This table covers 9 crystals that contain silver. For each of them it gives the formation energy and density of states near the Fermi level. The values come from MS2 calculations run in GPAW 26.7.0.

```
crystal  structure  formation energy (eV/atom)  DOS within 0.2 eV of the Fermi level (states/eV per atom)
LaAg     CsCl type                     -0.2217                                                      1.011
AgPd       WC type                     -0.0373                                                      0.471
AgPt       WC type                     -0.0225                                                      0.395
CuAg       WC type                      0.1418                                                      0.307
LiAg     CsCl type                     -0.1513                                                      0.295
MgAg     CsCl type                     -0.2320                                                      0.285
AgAu          R-3m                     -0.0480                                                      0.273
Cu2AgGe    Heusler                      0.0771                                                      0.234
BaAgAs       P-6m2                     -0.7911                                                      0.159
```

LaAg has the highest density of states near the Fermi level of the table, 1.011 states/eV per atom. BaAgAs has the lowest, 0.159 states/eV per atom. In this table, the density of states near the Fermi level does not follow the formation energy in any clear way.